# Results for crystals that contain germanium: estimated Vickers hardness and Poisson's ratio

The table lists the estimated Vickers hardness and Poisson's ratio of 13 crystals that contain germanium, calculated with LDA in CP2K 2026.2. Unlike the other columns, the mean atomic mass does not come from the calculations but from the formula.

| crystal | estimated Vickers hardness (GPa) | Poisson's ratio | mean atomic mass (u) |
|---|---|---|---|
| GeC (P3m1) | 26 | 0.1663 | 42.3 |
| GeC (zinc blende) | 25 | 0.1672 | 42.3 |
| GeSn5C6 (P31m) | 17 | 0.1994 | 61.5 |
| SiGe (P3m1) | 9 | 0.2083 | 50.4 |
| SiGe (P-6m2) | 9 | 0.2107 | 50.4 |
| Si6GeSn (Cm) | 9 | 0.2235 | 45.0 |
| SiGe7 (P-43m) | 9 | 0.2025 | 67.1 |
| Si4GeSn (I-4m2) | 8 | 0.2233 | 50.6 |
| Ge7Sn (P-43m) | 7 | 0.2120 | 78.4 |
| GeSn2C (P3m1) | 6 | 0.2773 | 80.5 |
| Si4GeSn3 (Cm) | 6 | 0.2560 | 67.6 |
| GeSn (zinc blende) | 6 | 0.2284 | 95.7 |
| Si6GeSn5 (Cm) | 5 | 0.2551 | 69.6 |

Crystals with a higher Poisson's ratio tend to have a lower estimated Vickers hardness. Compare Si6GeSn and Ge7Sn: Poisson's ratio 0.2235 and 0.2120, estimated Vickers hardness 9 GPa and 7 GPa. Despite the higher Poisson's ratio, Si6GeSn has the higher estimated Vickers hardness.

GeSn2C versus Si6GeSn5 is a further counterexample: the Poisson's ratio is higher for GeSn2C (0.2773 against 0.2551), whereas the estimated Vickers hardness is higher for GeSn2C (6 GPa against 5 GPa). GeSn2C has the highest Poisson's ratio in the table (0.2773), and GeC (P3m1) has the lowest Poisson's ratio (0.1663).